### Results for point defects in crystals that contain tin: change in volume per atom, distance to the site's neighbours and maximum gap near the Fermi level

Entries: 10 point defects in crystals that contain tin. Columns: change in volume per atom, distance to the site's neighbours and maximum gap near the Fermi level, as calculated with PBE+D3(BJ) in GPAW.

| crystal | crystal structure | defect | change in volume (%) | mean distance to neighbours (Å) | max. gap near the Fermi level (eV) |
|---|---|---|---|---|---|
| ZrSn3Se8 | P-3m1 | 12.5% I | 7.773 | 3.06 | 0.51 |
| Sn3Se5S | P3m1 | I-doped, cell of 36 atoms | 2.689 | 3.05 | 0.40 |
| SnSe2 | CdI2 type | I-doped, cell of 27 atoms | 2.054 | 3.03 | 0.26 |
| Sn3SeS5 | P3m1 | Te-doped, cell of 36 atoms | 1.901 | 2.86 | 0.75 |
| PtSnS4 | P2/m | Te-doped, cell of 24 atoms | 2.723 | 2.80 | 0.50 |
| SnSeS | P3m1 | Cl-doped, cell of 24 atoms | 1.169 | 2.78 | 0.25 |
| ZrSnS4 | P3m1 | Ga-doped, cell of 24 atoms | -3.177 | 2.50 | 0.54 |
| Sn2SeS3 | Cm | Al-doped, cell of 24 atoms | -4.326 | 2.47 | 0.46 |
| SnO | Pmn2_1 | 25% F, −0.5% biaxial strain in the (010) plane | -1.234 | 2.41 | 1.05 |
| ZnSnSe2 | R3m | 25% Al | -0.492 | 2.39 | 0.51 |

The change in volume per atom ranges from -4.326 % for Al-doped Sn2SeS3 to 7.773 % for ZrSn3Se8 with 12.5% I. Where the change in volume per atom is larger, the distance to the site's neighbours is larger in most cases. The comparison between Te-doped PtSnS4 and I-doped SnSe2 breaks the pattern. The change in volume per atom is 2.723 % for Te-doped PtSnS4 and 2.054 % for I-doped SnSe2, but the distance to the site's neighbours of Te-doped PtSnS4, 2.80 Å, is smaller than the 3.03 Å found for I-doped SnSe2.